I calculated the work function and density of states near the Fermi level of 13 films that contain titanium with PBEsol in GPAW, and the table below lists the results. The geometries come from an earlier relaxation with r2SCAN.

| crystal | crystal structure | film | work function (eV) | DOS within 0.2 eV of the Fermi level (states/eV per atom) |
|---|---|---|---|---|
| TiAu4(100) | I4/m | 12.9 Å | 4.97 | 0.5 |
| TiNbGe4(110) | F222 | 4.3 Å | 4.50 | 0.4 |
| Ti3Sn(0001) | P6_3/mmc | 7.0 Å | 4.28 | 1.9 |
| ZrTi2(11-20) | P-6m2 | 7.0 Å | 4.23 | 1.9 |
| HfTiSiGe(010) | P2_1/m | 3.7 Å | 4.15 | 1.1 |
| HfTiSi2Ge2(110) | F222 | 8.6 Å | 4.14 | 0.6 |
| Hf2TiC3(001) | I4/mmm | 13.5 Å | 4.13 | 0.2 |
| TiTa2C3(001) | Immm | 14.0 Å | 4.11 | 0.3 |
| ZrTi2N3(10-10) | P-3m1 | 10.6 Å | 3.98 | 0.5 |
| Ti2Ta3C5(110) | – | 8 Å, Ti at the surface | 3.71 | 0.4 |
| Ti2Mo3(100) | C2/m | 12.7 Å | 3.51 | 1.2 |
| Ti6NO2(11-20) | P-31m | 10.2 Å | 3.35 | 1.1 |
| Ti3MoN2(010) | Imm2 | 4.1 Å | 3.33 | 1.0 |

The work function ranges from 3.33 eV for Ti3MoN2(010) to 4.97 eV for TiAu4(100). Knowing the work function of a crystal in this table tells me little about its density of states near the Fermi level. The work function hardly differs between HfTiSiGe(010) (4.15 eV) and Hf2TiC3(001) (4.13 eV), while the density of states near the Fermi level does, 1.1 states/eV per atom against 0.2 states/eV per atom.